Band gap, density and mean nearest-neighbour distance, computed for crystals that contain gallium

Below you'll find the band gap, density and mean nearest-neighbour distance of 18 crystals that contain gallium. Everything was calculated in Quantum ESPRESSO 7.5 at the AM05 level. Just to be clear, the mean atomic mass comes from the formula, not from the calculations. One thing to remember about AM05: its band gaps are usually on the small side compared with measurements.

```
crystal               band gap (eV)  density (g/cm³)  mean atomic mass (u)  mean nearest-neighbour distance (Å)
GaN (wurtzite)                1.892              6.1                    42                               1.9471
InGaZnO4 (R3m)                1.207              6.4                    45                               1.9860
GaInN2 (P-4m2)                0.278              6.6                    53                               2.0156
GaB2P3 (Imm2)                 0.362              3.6                    31                               2.0282
YGaN2 (P4/mmm)                0.000              6.2                    47                               2.3050
GaAlP2 (P3m1)                 1.506              3.2                    40                               2.3612
Al2GaP3 (Imm2)                1.522              2.9                    36                               2.3674
GaInP2 (P-4m2)                0.905              4.5                    62                               2.4197
AlGaIn2AsP3 (Amm2)            0.704              4.4                    62                               2.4356
GaAlAs2 (P3m1)                0.908              4.5                    62                               2.4565
TiGaFeCo (F-43m)              0.000              8.2                    58                               2.4775
GaInAs2 (P-4m2)               0.000              5.4                    84                               2.5179
AlGaIn2Se6 (P-6m2)            0.000              5.4                    80                               2.5722
GaInBiAs (R3m)                0.000              6.5                   117                               2.5787
Ga2Au (antifluorite)          0.000              9.9                   112                               2.6327
GaAlSb2 (R3m)                 0.291              4.9                    85                               2.6569
GaInSb2 (P-4m2)               0.000              5.6                   107                               2.7107
ZnGa3 (Cu3Au type)            0.000              6.9                    69                               2.8598
```

- Band gap and mean atomic mass mostly pull in opposite directions in this table.
- GaAlSb2 and YGaN2 don't follow the trend. The band gap of GaAlSb2 is 0.291 eV, that of YGaN2 0.000 eV, yet GaAlSb2 has the higher mean atomic mass: 85 u against 47 u.
- The 5 crystals that contain phosphorus have a mean band gap of 1.000 eV, the rest 0.352 eV.
- Look at GaInN2 0.278 eV, GaInP2 0.905 eV, GaInAs2 0.000 eV, GaInSb2 0.000 eV. One element moves down the group, and band gap doesn't move in a single direction.